Calculated values only: maximum zone-centre phonon frequency without LO shift and effective hole mass of 6 crystals of space group Pmm2, obtained with CP2K at the PBE level. The mean atomic mass is not a calculated result. It follows directly from the formula.

| crystal | mean atomic mass (u) | max. phonon at Γ, no LO shift (cm⁻¹) | hole mass (mₑ) |
|---|---|---|---|
| Ba2ScTaO6 | 59.7 | 720.1 | 1.57 |
| SiGe | 50.4 | 463.3 | 0.13 |
| ScTi2TlS6 | 53.7 | 423.4 | 0.66 |
| ZnCdSeS | 72.2 | 250.9 | 0.23 |
| Cd4Te2SeS | 102.0 | 176.4 | 0.13 |
| Pb2SeS | 131.4 | 105.1 | 0.12 |

In general, the maximum zone-centre phonon frequency without LO shift falls as the mean atomic mass rises, with a few departures. Not every pair fits. Ba2ScTaO6 has 59.7 u for the mean atomic mass and SiGe has 50.4 u, but the maximum zone-centre phonon frequency without LO shift of Ba2ScTaO6 (720.1 cm⁻¹) is higher than that of SiGe (463.3 cm⁻¹). Some of these crystals exist only on paper. Calculations like these cannot say which ones can be made.